## A table of calculated shear modulus, density and minimum optical phonon frequency for crystals that contain antimony

The table lists the shear modulus, density and minimum optical phonon frequency of 8 crystals that contain antimony, calculated with PBEsol in VASP 6.6.1.

| crystal | shear modulus (GPa) | density (g/cm³) | min. optical phonon at Γ (cm⁻¹) |
|---|---|---|---|
| K2NbSbO6 (Fm-3m) | 120.0 | 5.1 | 142.06 |
| ScNiSb (half-Heusler) | 72.7 | 6.8 | 204.45 |
| Ca4SbPO (I4mm) | 38.3 | 3.3 | 93.69 |
| AlGaSbAs (I2_12_12_1) | 34.7 | 4.7 | 65.28 |
| Li6BiSb (R-3m) | 25.7 | 4.4 | 57.54 |
| SrCd2SbP (P3m1) | 25.1 | 5.9 | 56.86 |
| AlHgSbSe (R3m) | 21.6 | 6.1 | 28.88 |
| BiSb3Te4Se2 (Cm) | 21.0 | 6.8 | 37.16 |

The minimum optical phonon frequency ranged from 28.88 cm⁻¹ for AlHgSbSe to 204.45 cm⁻¹ for ScNiSb. In general, a higher shear modulus went together with a higher minimum optical phonon frequency, although not in every case. The comparison of K2NbSbO6 with ScNiSb ran counter to this: a shear modulus of 120.0 GPa against 72.7 GPa came with a minimum optical phonon frequency of 142.06 cm⁻¹ against 204.45 cm⁻¹, so the minimum optical phonon frequency of K2NbSbO6 was lower.